## A computational survey of basal-plane product of resistivity and mean free path and elastic constant C13 in crystals that contain titanium

For 14 crystals that contain titanium, the table lists the basal-plane product of resistivity and mean free path and elastic constant C13 as computed with PBEsol. I ran all calculations in the unnamed code.

| crystal | basal-plane product of resistivity and mean free path (×10⁻¹⁶ Ω m²) | C13 (GPa) |
|---|---|---|
| HfTi2C2N (P-3m1) | 12.099 | 139 |
| TiW4 (R-3m) | 10.265 | 205 |
| TiAl3 (I4/mmm) | 14.086 | 49 |
| Ti3Al2W (P4/mmm) | 14.968 | 104 |
| TiAlPt2 (P4mm) | 23.869 | 131 |
| TiCuAgW (P4mm) | 7.495 | 138 |
| TiTaVC3 (I4mm) | 8.846 | 125 |
| TiAl2Rh (P3m1) | 8.931 | 101 |
| TiAl2W (P4/mmm) | 11.115 | 110 |
| HfTiN2 (R3m) | 12.909 | 142 |
| TiVGe (I4/mmm) | 13.224 | 100 |
| TiNb2CN2 (P-6m2) | 8.182 | 115 |
| TiNb2Al (P4/mmm) | 8.976 | 113 |
| TiInN2 (P4/mmm) | 9.798 | 149 |

Of all entries, TiAlPt2 has the largest basal-plane product of resistivity and mean free path (23.869 ×10⁻¹⁶ Ω m²) and TiCuAgW the smallest (7.495 ×10⁻¹⁶ Ω m²). I find no clear relation between the elastic constant C13 and the basal-plane product of resistivity and mean free path in this set.